## Computed distance to the site's neighbours, maximum gap near the Fermi level and change in volume per atom for point defects in crystals that contain niobium

We report here the distance to the site's neighbours, maximum gap near the Fermi level and change in volume per atom of 14 point defects in crystals that contain niobium, as calculated at the PBEsol level in VASP 6.6.1.

| crystal | crystal structure | defect | mean distance to neighbours (Å) | max. gap near the Fermi level (eV) | change in volume (%) |
|---|---|---|---|---|---|
| K2TaNbO6 | P4/mmm | N-doped, cell of 30 atoms | 2.011 | 0.63 | 0.76 |
| NbZn2BiN4 | Pm | Sn-doped, −0.75% biaxial strain in the (010) plane, cell of 32 atoms | 2.198 | 0.71 | -1.00 |
| Y2TaNbO8 | C2 | 6.25% P | 2.399 | 1.32 | 6.40 |
| Rb3NbO8 | I-42m | N-doped, cell of 24 atoms | 1.366 | 1.33 | 1.08 |
| LiNbO3 | R3c | Pd-doped, cell of 40 atoms | 1.978 | 1.35 | -1.06 |
| KNbO3 | R3m | Ca-doped, cell of 35 atoms | 2.760 | 1.70 | -1.48 |
| Nb4Ag2O11 | R3c | N-doped, cell of 34 atoms | 2.050 | 1.85 | 0.67 |
| NbBiO4 | Pnna | Pb-doped, cell of 48 atoms | 2.293 | 2.68 | 0.01 |
| LiNbZnO4 | P4_322 | Zr-doped, cell of 28 atoms | 2.093 | 3.00 | 1.10 |
| NbInO4 | P2/c | W-doped, cell of 24 atoms | 1.961 | 3.02 | 0.30 |
| NaLiNb2O6 | R3 | 16.7% F | 2.144 | 3.22 | 1.64 |
| NbAsO5 | P4/nmm | Ge-doped, cell of 28 atoms | 1.741 | 3.32 | 0.07 |
| NbAlO4 | C2/m | Hf-doped, cell of 36 atoms | 2.063 | 3.43 | 0.97 |
| LaNbO4 | C2/c | Y-doped, cell of 24 atoms | 2.379 | 3.57 | -2.83 |

Within this set, the distance to the site's neighbours does not vary with the change in volume per atom in any systematic way. Values of the change in volume per atom range from -2.83 % for Y-doped LaNbO4 to 6.40 % for Y2TaNbO8 with 6.25% P. A similar change in volume per atom does not imply a similar distance to the site's neighbours: N-doped Rb3NbO8 and Zr-doped LiNbZnO4, at 1.08 % and 1.10 %, have distances to the site's neighbours of 1.366 Å and 2.093 Å respectively.